**Crystals of space group Pm-3 and their computed lattice parameter a and density**

For 17 crystals of space group Pm-3 I ran PET-OMat-S calculations in UPET. The table shows the resulting lattice parameter a and density. The average atomic mass is fixed by the formula, so it doesn't depend on the calculations.

```json
[
  {"crystal": "Nb6InTl", "a (Å)": 5.3517, "density (g/cm³)": 9.50, "mean atomic mass (u)": 109.58},
  {"crystal": "CoPtMo6", "a (Å)": 4.9448, "density (g/cm³)": 11.40, "mean atomic mass (u)": 103.71},
  {"crystal": "CoNiMo6", "a (Å)": 4.8765, "density (g/cm³)": 9.93, "mean atomic mass (u)": 86.67},
  {"crystal": "CoIrMo6", "a (Å)": 4.9337, "density (g/cm³)": 11.43, "mean atomic mass (u)": 103.36},
  {"crystal": "Nb6AlIr", "a (Å)": 5.1927, "density (g/cm³)": 9.21, "mean atomic mass (u)": 97.08},
  {"crystal": "Ta6AlAg", "a (Å)": 5.2239, "density (g/cm³)": 14.22, "mean atomic mass (u)": 152.57},
  {"crystal": "Nb6InCd", "a (Å)": 5.3294, "density (g/cm³)": 8.61, "mean atomic mass (u)": 98.08},
  {"crystal": "Nb6InSn", "a (Å)": 5.3336, "density (g/cm³)": 8.66, "mean atomic mass (u)": 98.87},
  {"crystal": "AlPtW6", "a (Å)": 5.0261, "density (g/cm³)": 17.33, "mean atomic mass (u)": 165.64},
  {"crystal": "Lu6CdAu", "a (Å)": 5.9306, "density (g/cm³)": 10.82, "mean atomic mass (u)": 169.90},
  {"crystal": "Nb6AlSn", "a (Å)": 5.2716, "density (g/cm³)": 7.97, "mean atomic mass (u)": 87.89},
  {"crystal": "Mn6FePd", "a (Å)": 4.5305, "density (g/cm³)": 8.78, "mean atomic mass (u)": 61.49},
  {"crystal": "Hf6AlSn", "a (Å)": 5.5381, "density (g/cm³)": 11.89, "mean atomic mass (u)": 152.08},
  {"crystal": "TiAlMo6", "a (Å)": 5.0042, "density (g/cm³)": 8.62, "mean atomic mass (u)": 81.32},
  {"crystal": "V6SiGe", "a (Å)": 4.7352, "density (g/cm³)": 6.36, "mean atomic mass (u)": 50.80},
  {"crystal": "Nb6GaSn", "a (Å)": 5.2648, "density (g/cm³)": 8.49, "mean atomic mass (u)": 93.23},
  {"crystal": "V6CoNi", "a (Å)": 4.6564, "density (g/cm³)": 6.96, "mean atomic mass (u)": 52.91}
]
```

As a rough trend, the entries with a higher mean atomic mass also have a larger lattice parameter a. One case that doesn't fit is CoPtMo6 compared with Nb6AlSn. The mean atomic mass of CoPtMo6 is 103.71 u and that of Nb6AlSn is 87.89 u, but the lattice parameter a of CoPtMo6 (4.9448 Å) is smaller than the 5.2716 Å of Nb6AlSn.

If you follow one element down its group, Nb6AlSn 5.2716 Å, Nb6GaSn 5.2648 Å, Nb6InSn 5.3336 Å, the lattice parameter a neither rises nor falls consistently. The lattice parameter a ranges from 4.5305 Å for Mn6FePd up to 5.9306 Å for Lu6CdAu. Averaged over the 4 crystals that contain cobalt, the lattice parameter a is 4.8529 Å. For the rest it is 5.2102 Å.